Longitudinal speed of sound and volume per atom of crystals that contain silicon

This table presents the longitudinal speed of sound and volume per atom of 10 crystals that contain silicon. The values were computed with PET-OMat-S using UPET.

| crystal | longitudinal speed of sound (km/s) | volume per atom (Å³) |
|---|---|---|
| WSi3O8 (C2/m) | 8.86 | 9.027 |
| MgZnSiGeN4 (P1) | 8.12 | 11.288 |
| Ni7PtSi3Ge (Pm) | 4.97 | 11.781 |
| HfSiC2 (P3m1) | 5.62 | 13.305 |
| Ti2V2Si3Sn (Pm) | 6.39 | 15.493 |
| Pt4Si3Ge (P2_1) | 4.30 | 15.748 |
| Ag6WSiO8 (R3) | 3.13 | 15.961 |
| La4Mn3FeSi4 (Pmm2) | 3.18 | 20.805 |
| Ba2EuSi6 (P-3m1) | 4.51 | 23.991 |
| Si3GeSn2 (P3m1) | 4.41 | 25.918 |

Of all the entries, Si3GeSn2 shows the largest volume per atom (25.918 Å³) and WSi3O8 the smallest (9.027 Å³). As a rule, those crystals whose volume per atom is larger have a longitudinal speed of sound that is lower. Not every crystal fits. Si3GeSn2 has a larger volume per atom than Ag6WSiO8 (25.918 Å³ against 15.961 Å³), but a higher longitudinal speed of sound (4.41 km/s against 3.13 km/s).